For 9 aluminium vacancies, we calculated the maximum shift of a host atom and outward shift of the neighbours with PBEsol, using VASP 6.6.1. The results are collected in the table below.

```
crystal,crystal structure,defect,max. shift of a host atom (Å),mean outward shift of neighbours (Å)
AlGaInSb3,Imm2,"Al vacancy, +2% biaxial strain in the (100) plane, cell of 29 atoms",0.361,-0.342
Al2AsP,R3m,"Al vacancy (next to 1 As and 3 P), −1% biaxial strain in the (0001) plane, cell of 27 atoms",0.347,-0.175
AlCuSe2,I-42d,"Al vacancy, cell of 31 atoms",0.180,-0.146
Al10WMo,P312,"Al vacancy (site 2 of 5), cell of 35 atoms",0.128,-0.037
CeAl2,cubic Laves,"Al vacancy, cell of 23 atoms",0.091,-0.036
Al,fcc,"Al vacancy, cell of 26 atoms",0.034,-0.034
Al5Ag2,R-3m,"Al vacancy (site 1 of 3), cell of 27 atoms",0.067,-0.026
CaAl2,cubic Laves,"Al vacancy, cell of 23 atoms",0.052,0.023
LiAlO2,R-3m,"Al vacancy, cell of 27 atoms",0.139,0.124
```

At the top of the range in maximum shift of a host atom sits the Al vacancy in AlGaInSb3 with 0.361 Å, and at the bottom the Al vacancy in Al with 0.034 Å. As a rule, the outward shift of the neighbours tends to be smaller where the maximum shift of a host atom is larger. An example that does not fit is the Al vacancy in LiAlO2, whose maximum shift of a host atom (0.139 Å) is larger than that of the Al vacancy in Al (0.034 Å), although its outward shift of the neighbours (0.124 Å) is larger than that of the Al vacancy in Al (−0.034 Å).